Below are transverse speed of sound, volume per atom and Poisson's ratio of 15 crystals that contain sulfur, all computed with PET-OMat-S using UPET.

| crystal | structure | transverse speed of sound (km/s) | volume per atom (Å³) | Poisson's ratio |
|---|---|---|---|---|
| Mg3FeS8 | R-3 | 3.87 | 17.401 | 0.2564 |
| NiS3 | Pmmm | 3.09 | 14.511 | 0.3304 |
| Zn4Be2Se3S3 | Cm | 2.88 | 19.748 | 0.2742 |
| NaZrS2 | R3m | 2.87 | 20.290 | 0.2792 |
| GaFe4S8 | F-43m | 2.87 | 16.485 | 0.2472 |
| Mg5Se2S3 | R3m | 2.61 | 24.584 | 0.3447 |
| Mg4TeSeS2 | P3m1 | 2.31 | 26.589 | 0.3455 |
| PtSn3Se4S4 | C2/m | 2.07 | 25.405 | 0.2348 |
| Zn2Cd9HgS12 | Cm | 1.99 | 25.156 | 0.3444 |
| Cd3SeS2 | Imm2 | 1.85 | 27.343 | 0.3502 |
| Cd12TeSe2S9 | P31m | 1.84 | 27.526 | 0.3509 |
| GaAgHg2SeS3 | Cm | 1.67 | 25.373 | 0.3467 |
| CdAg2HgAs2S6 | P1 | 1.61 | 23.620 | 0.2874 |
| AlAgS2 | P3m1 | 1.58 | 18.710 | 0.4309 |
| AgHgSCl | Pmma | 1.01 | 27.241 | 0.3883 |

Crystals whose transverse speed of sound is higher tend to have a lower Poisson's ratio. This does not hold for NiS3 and PtSn3Se4S4. Although NiS3 has the higher transverse speed of sound (3.09 km/s against 2.07 km/s), its Poisson's ratio of 0.3304 is higher than the 0.2348 of PtSn3Se4S4. The Poisson's ratio spans from 0.2348 for PtSn3Se4S4 to 0.4309 for AlAgS2. With almost equal transverse speeds of sound of 1.61 km/s and 1.58 km/s, CdAg2HgAs2S6 and AlAgS2 still differ clearly in Poisson's ratio: 0.2874 against 0.4309.

Such calculations do not establish that each crystal can be made, and some of them exist only on paper.